**Mean nearest-neighbour distance, minimum optical phonon frequency and maximum zone-centre phonon frequency without LO shift of crystals that contain tin**

The calculations used PBEsol in VASP and cover 9 crystals that contain tin. For each, the table gives the mean nearest-neighbour distance, minimum optical phonon frequency and maximum zone-centre phonon frequency without LO shift.

```
crystal	structure	mean nearest-neighbour distance (Å)	min. optical phonon at Γ (cm⁻¹)	max. phonon at Γ, no LO shift (cm⁻¹)
Fe3Sn	Fm-3m	2.561	175.62	253.3
Si5GeSn2	Cm	2.440	28.30	438.1
ZnCdSn2O4	P4/mmm	2.378	-283.80	285.0
Ca6SnO8	Fm-3m	2.251	125.15	521.5
CaZr2SnO6	P4/mmm	2.218	-181.57	789.0
CaSn2PbO6	Pmm2	2.114	-28.89	755.2
MgZnSn2O6	R3	2.038	126.30	610.4
Zn2GeSnN4	Pc	1.946	107.69	710.3
Ge2SnO6	C2/c	1.779	62.53	935.9
```

On the whole, the mean nearest-neighbour distance and the maximum zone-centre phonon frequency without LO shift move in opposite directions, with a larger mean nearest-neighbour distance mostly matching a lower maximum zone-centre phonon frequency without LO shift. A departure from this pattern appears for CaZr2SnO6 and MgZnSn2O6. The mean nearest-neighbour distance is larger for CaZr2SnO6 (2.218 Å) than for MgZnSn2O6 (2.038 Å), yet the maximum zone-centre phonon frequency without LO shift is higher for CaZr2SnO6 (789.0 cm⁻¹) than for MgZnSn2O6 (610.4 cm⁻¹). Of all crystals listed, Fe3Sn has the largest mean nearest-neighbour distance (2.561 Å), while Ge2SnO6 has the smallest mean nearest-neighbour distance (1.779 Å). The table reports imaginary phonon frequencies with a negative sign. Any such frequency implies that the structure is not stable in this form.